Crystals of four elements: net spin moment per atom and degree of spin polarisation near the Fermi level

For 6 crystals of four elements, the net spin moment per atom and degree of spin polarisation near the Fermi level were calculated with BLYP in VASP, and the results are collected in the table. The calculations start from structures that had already been relaxed with PBE. The mean atomic mass requires no calculation beyond the formula, so it is not a computed result.

| crystal | net moment per atom (μB) | mean atomic mass (u) | degree of spin polarisation (%) |
|---|---|---|---|
| NiSnBi2O6 (Cm) | 0.2 | 69.14 | 1.8 |
| FeNiPdPt (Pmmm) | 1.1 | 104.01 | 58.4 |
| Lu2ZrCoO6 (Fm-3m) | 0.1 | 59.61 | 71.4 |
| Sr2MnCoO5 (P4/mmm) | 0.6 | 41.01 | 73.1 |
| FeSnBi2O6 (Cm) | 0.4 | 68.85 | 78.8 |
| La2ZrCoO6 (Fm-3m) | 0.1 | 52.40 | 86.9 |

On the whole, the crystals whose mean atomic mass is higher are those whose degree of spin polarisation near the Fermi level is lower. The trend does not hold everywhere. Compared with NiSnBi2O6, FeNiPdPt has a higher mean atomic mass (104.01 u against 69.14 u), but its degree of spin polarisation near the Fermi level is higher (58.4 % against 1.8 %).